We ran PBEsol in ABINIT on 6 crystals of space group Cmmm that contain nitrogen. What came out is the band gap, lattice parameter b and mean nearest-neighbour distance you see in the table. The mean atomic mass is just the formula, worked out. No calculation needed.

\begin{tabular}{lrrrr}
\hline
crystal & band gap (eV) & b (Å) & mean nearest-neighbour distance (Å) & mean atomic mass (u) \\
\hline
HfTi3N4 & 0.000 & 8.5790 & 2.13 & 47 \\
ScAlIn2N4 & 1.049 & 8.9496 & 2.18 & 45 \\
Y2ScAlN4 & 0.316 & 9.4013 & 2.22 & 38 \\
Ti3NbN4 & 0.000 & 8.4955 & 2.11 & 37 \\
ZrTi3N4 & 0.000 & 8.6064 & 2.12 & 36 \\
ScAlGa2N4 & 0.377 & 8.4575 & 2.08 & 33 \\
\hline
\end{tabular}

Which crystal has the largest lattice parameter b? That's Y2ScAlN4, at 9.4013 Å. The smallest belongs to ScAlGa2N4, at 8.4575 Å. Now compare the mean nearest-neighbour distance with the lattice parameter b. A larger mean nearest-neighbour distance mostly comes with a larger lattice parameter b. Here's an exception. The mean nearest-neighbour distance of HfTi3N4, 2.13 Å, is larger than the 2.12 Å of ZrTi3N4. Even so, the lattice parameter b of HfTi3N4 is smaller: 8.5790 Å, where ZrTi3N4 has 8.6064 Å. With PBEsol, the band gaps usually come out too small compared to measurement. A caveat. Not all of these crystals may be makeable. This kind of calculation does not say. Some are known only on paper.